### The bulk modulus, maximum zone-centre phonon frequency without LO shift and shear modulus of crystals of space group Cm

The 13 crystals of space group Cm in the table below are compared by their bulk modulus, maximum zone-centre phonon frequency without LO shift and shear modulus, which were computed with UPET at the PET-MAD-S 1.6 level.

| crystal | bulk modulus (GPa) | max. phonon at Γ, no LO shift (cm⁻¹) | shear modulus (GPa) |
|---|---|---|---|
| YSc2AlN4 | 172.50 | 704.2 | 111.74 |
| TaNbC2 | 233.25 | 611.5 | 131.34 |
| Si7Ge4Sn | 76.13 | 479.9 | 45.07 |
| Ga5InP6 | 76.62 | 378.4 | 46.22 |
| Zn4TeS3 | 65.59 | 307.4 | 30.20 |
| Mg2Hg3Te4S | 40.37 | 294.5 | 12.64 |
| Zn10TeSe8S | 60.07 | 289.3 | 29.69 |
| Ge5Sn7 | 48.37 | 238.8 | 25.78 |
| TaW2Mo2 | 203.31 | 227.6 | 100.44 |
| TaNb5Bi6 | 122.73 | 227.0 | 63.54 |
| Cd5HgTeSe5 | 45.17 | 185.6 | 14.43 |
| Cd5Pb3Te8 | 25.57 | 164.8 | 9.23 |
| GeSn2Sb | 53.92 | 152.1 | 20.12 |

At 131.34 GPa, the shear modulus of TaNbC2 is the highest in the table, whereas Cd5Pb3Te8 has the lowest shear modulus, with 9.23 GPa. Crystals with a higher bulk modulus tend to have a higher shear modulus as well, although this is a general tendency and not a strict rule. When TaW2Mo2 and YSc2AlN4 are compared, the tendency is reversed: TaW2Mo2 has the higher bulk modulus, 203.31 GPa against 172.50 GPa, yet its shear modulus is lower, 100.44 GPa against 111.74 GPa. If the table is split into the 3 crystals that contain tantalum and the others, the mean shear modulus is 98.44 GPa for the first group and 34.51 GPa for the second.